Point defects in crystals that contain oxygen compared by maximum atomic spin moment and distance to the site's neighbours

Below are calculated values of maximum atomic spin moment and distance to the site's neighbours for 10 point defects in crystals that contain oxygen. The calculations used HSEsol in the unnamed code.

| crystal | crystal structure | defect | max. spin moment of an atom (μB) | mean distance to neighbours (Å) |
|---|---|---|---|---|
| BiFeO3 | R3c | In-doped, cell of 40 atoms | 4.052 | 2.130 |
| Ca2Nb2O7 | Fd-3m | Na-doped, cell of 44 atoms | 0.462 | 2.332 |
| Y2O3 | Ia-3 | Pb-doped, cell of 40 atoms | 0.223 | 2.338 |
| LiNbO3 | R-3 | Ru-doped, cell of 40 atoms | 1.696 | 1.939 |
| Rh2WO6 | P4_2/mnm | Cr-doped, cell of 36 atoms | 2.045 | 1.919 |
| SiO2 | Ibam | H-doped, cell of 54 atoms | 0.132 | 1.796 |
| Ta2O5 | Cmmm | 10% H | 0.175 | 1.897 |
| ZrO2 | P2_1/c | Sb-doped, cell of 48 atoms | 0.199 | 2.185 |
| KNbO3 | Amm2 | N-doped, cell of 40 atoms | 0.685 | 2.034 |
| RuO2 | P4_2/mnm | Mn-doped, cell of 24 atoms | 2.747 | 1.891 |

These data show no clear trend of distance to the site's neighbours with maximum atomic spin moment. The distance to the site's neighbours ranges from 1.796 Å for H-doped SiO2 to 2.338 Å for Pb-doped Y2O3.